### Table of density and mean nearest-neighbour distance for crystals that contain selenium

For 11 crystals that contain selenium, the density and mean nearest-neighbour distance given here come from PET-OMat-S+D3(BJ) calculations run in UPET.

| crystal | density (g/cm³) | mean nearest-neighbour distance (Å) |
|---|---|---|
| H4SeCN2 (Pmc2_1) | 2.219 | 1.17 |
| Al4Se3S (R3m) | 3.304 | 2.42 |
| Na2Se2S (Cmc2_1) | 3.444 | 2.54 |
| AlInSeS (P3m1) | 4.203 | 2.49 |
| Ga6TeSe3S2 (P321) | 4.784 | 2.44 |
| Cd4SeS3 (P3m1) | 4.976 | 2.55 |
| Ga2TeSe (P6_3mc) | 5.272 | 2.52 |
| GaIn3Se4 (P2_1/m) | 5.372 | 2.59 |
| ScSb3Te2Se4 (R3m) | 5.942 | 2.85 |
| MoSeS (Imm2) | 6.168 | 2.44 |
| As2Te2Se (R3m) | 6.296 | 2.78 |

The mean nearest-neighbour distance tends to follow the density: a higher density usually comes with a larger mean nearest-neighbour distance. The tendency does not hold for MoSeS and Cd4SeS3. With a higher density (6.168 g/cm³ against 4.976 g/cm³), MoSeS still has a smaller mean nearest-neighbour distance (2.44 Å against 2.55 Å). Among these crystals, the highest density belongs to As2Te2Se and the lowest density to H4SeCN2.